# Crystals that contain bismuth compared by formation energy and Young's modulus

The table lists the formation energy and Young's modulus of 15 crystals that contain bismuth, calculated with SevenNet-l3i5 in SevenNet.

```
crystal              formation energy (eV/atom)  Young's modulus (GPa)
FeRu2Bi (Heusler)                        0.3372                     13
In5BiSb4 (R3m)                          -0.0843                     31
Ba3Na3Bi2P (P-6)                        -0.7719                     36
CuAuSnBi (P3m1)                         -0.0559                     45
ZnAlCu12Bi2 (P-6m2)                      0.0950                     53
TlBiSeO (P4/mmm)                        -0.2235                     55
MnCoBi2Sb2 (Pm)                          0.0135                     58
InNi2Bi (Pmn2_1)                        -0.0250                     68
Bi8TeSe3O8 (C2/m)                       -0.9638                     69
NbBiN2Cl2 (Cmmm)                        -0.4152                    104
KRu2BiO6 (P4/mmm)                       -1.0251                    129
GaIn2BiO6 (R3)                          -1.4752                    136
NbBiO4 (Cmmm)                           -1.9274                    142
Ba2NbBiO6 (P4/mmm)                      -2.2999                    142
MgBiSbO6 (P4_2nm)                       -1.4947                    172
```

- A higher Young's modulus tends to go with a lower formation energy.
- InNi2Bi breaks the pattern relative to Ba3Na3Bi2P. Its Young's modulus is higher (68 GPa against 36 GPa), and still its formation energy is higher (-0.0250 eV/atom against -0.7719 eV/atom).
- Crystals that contain oxygen (7 of them) reach a mean Young's modulus of 121 GPa, against 51 GPa for the rest.
- MgBiSbO6 has the highest Young's modulus in the table, 172 GPa, and FeRu2Bi the lowest, 13 GPa.